The table below lists the basal-plane product of resistivity and mean free path, maximum zone-centre phonon frequency without LO shift and minimum optical phonon frequency of 11 crystals of three elements, all calculated with PBE in Quantum ESPRESSO 7.5.

```
crystal  structure  basal-plane product of resistivity and mean free path (×10⁻¹⁶ Ω m²)  max. phonon at Γ, no LO shift (cm⁻¹)  min. optical phonon at Γ (cm⁻¹)
Al2NiRh     P4/mmm                                                                 11.7                                 383.9                            145.4
Al2PN         R-3m                                                                 11.5                                 477.5                            178.8
ZrMoN2       P-6m2                                                                 13.0                                 524.1                            124.1
ZrTiN2      P4/mmm                                                                  6.6                                 550.5                            216.8
TaNbC2      P4/mmm                                                                  7.3                                 595.6                            176.8
NbVN2         P3m1                                                                 15.1                                 628.4                            120.4
NbSiC2       P-4m2                                                                  8.9                                 678.3                            195.5
MoSiC2       P-4m2                                                                  7.6                                 702.4                            202.1
TaSiC2       P-4m2                                                                  9.5                                 709.7                            192.5
WMoN2         P3m1                                                                 10.8                                 710.8                             94.0
AlWN2         P3m1                                                                 16.5                                 750.2                            173.8
```

With 16.5 ×10⁻¹⁶ Ω m², AlWN2 shows the largest basal-plane product of resistivity and mean free path of the set, whereas ZrTiN2, at 6.6 ×10⁻¹⁶ Ω m², shows the smallest basal-plane product of resistivity and mean free path. On the whole, a higher minimum optical phonon frequency goes with a smaller basal-plane product of resistivity and mean free path in this table.

For AlWN2 and WMoN2 the tendency does not hold. With 173.8 cm⁻¹, the minimum optical phonon frequency of AlWN2 is higher than the 94.0 cm⁻¹ of WMoN2, yet its basal-plane product of resistivity and mean free path, 16.5 ×10⁻¹⁶ Ω m², is larger than 10.8 ×10⁻¹⁶ Ω m². Averaged over the 4 crystals that contain carbon, the basal-plane product of resistivity and mean free path is 8.3 ×10⁻¹⁶ Ω m². For the remaining crystals the mean is 12.2 ×10⁻¹⁶ Ω m². Close in minimum optical phonon frequency (176.8 cm⁻¹ and 173.8 cm⁻¹), the crystals TaNbC2 and AlWN2 are far apart in basal-plane product of resistivity and mean free path, at 7.3 ×10⁻¹⁶ Ω m² and 16.5 ×10⁻¹⁶ Ω m².